The Poisson's ratio and maximum zone-centre phonon frequency without LO shift of crystals of space group P-6m2 that contain phosphorus

The table lists the Poisson's ratio and maximum zone-centre phonon frequency without LO shift of 12 crystals of space group P-6m2 that contain phosphorus. All values were calculated with MACE-MPA-0 in MACE 0.3.16.

```
crystal	Poisson's ratio	max. phonon at Γ, no LO shift (cm⁻¹)
Mg3BiAs2P	0.390	396.1
Hf4BiAsP2	0.265	343.0
Ta2AsP	0.257	264.0
Ta2P3	0.293	396.4
MgAg6P4	0.464	227.0
TaNbP2	0.254	250.2
Y4P2Se3	0.371	231.1
Y4P2O3	0.344	533.4
Mg2PCl	0.366	305.5
Y4P2S3	0.339	358.6
Ni2GeP	0.352	316.0
Ca3BiAs2P	0.363	278.9
```

MgAg6P4 has the highest Poisson's ratio in the table, at 0.464. TaNbP2 has the lowest, at 0.254. No clear trend links the Poisson's ratio to the maximum zone-centre phonon frequency without LO shift in these crystals. The series Y4P2O3 0.344, Y4P2S3 0.339, Y4P2Se3 0.371 replaces one element by the next one down its group. The Poisson's ratio does not follow one direction. With 396.1 cm⁻¹ and 396.4 cm⁻¹, the maximum zone-centre phonon frequency without LO shift of Mg3BiAs2P and Ta2P3 is nearly the same. The Poisson's ratio of Mg3BiAs2P is 0.390, that of Ta2P3 is 0.293. Some of these crystals exist only on paper. Calculations of this kind do not show which can be made.